# Silicon-doped crystals: substitution energy, maximum gap near the Fermi level and distance to the site's neighbours

The 10 silicon-doped crystals in this table are compared by substitution energy, maximum gap near the Fermi level and distance to the site's neighbours. The calculations used r2SCAN and were run in the unnamed plane-wave code.

| crystal | crystal structure | defect | substitution energy (eV) | max. gap near the Fermi level (eV) | mean distance to neighbours (Å) |
|---|---|---|---|---|---|
| GaInAsP | R3m | Si-doped, cell of 28 atoms | 2.1 | 0.6 | 2.4920 |
| Cu3PSe4 | Pmn2_1 | Si-doped, cell of 32 atoms | -1.3 | 0.4 | 2.2974 |
| SnS2 | Fd-3m | Si-doped, cell of 24 atoms | 0.0 | 1.3 | 2.3567 |
| AlGa2N3 | P6_3mc | Si-doped, cell of 36 atoms | 0.9 | 2.6 | 1.7752 |
| CdS | zinc blende | Si-doped, cell of 32 atoms | 2.8 | 1.0 | 2.5306 |
| CsPH2O4 | P2_1/m | Si-doped, cell of 32 atoms | 1.0 | 5.5 | 1.6251 |
| Ca2SnO4 | Pbam | Si-doped, cell of 28 atoms | -1.8 | 3.4 | 1.8837 |
| Al3Ga4As5P2 | R3m | Si-doped, cell of 42 atoms | 1.8 | 1.3 | 2.3813 |
| Y2ScAlN4 | R-3m | Si-doped, cell of 32 atoms | 3.8 | 0.6 | 2.5431 |
| Ge3C5 | P-43m | Si-doped, cell of 64 atoms | -1.4 | 1.3 | 1.8827 |

Si-doped Y2ScAlN4 has the highest substitution energy in the table (3.8 eV). The lowest substitution energy is found for Si-doped Ca2SnO4 (-1.8 eV). There is a general tendency for the distance to the site's neighbours to be larger where the substitution energy is higher.

The tendency does not hold for Si-doped CsPH2O4 and Si-doped Cu3PSe4. The substitution energy of Si-doped CsPH2O4, 1.0 eV, is higher than that of Si-doped Cu3PSe4, -1.3 eV, but its distance to the site's neighbours, 1.6251 Å, is smaller than the 2.2974 Å of Si-doped Cu3PSe4. Of the crystals in the table, 3 contain aluminium. Their mean substitution energy is 2.2 eV, against 0.2 eV for the remaining crystals.

Defect energies are for neutral defects, with atoms exchanged with the pure elements.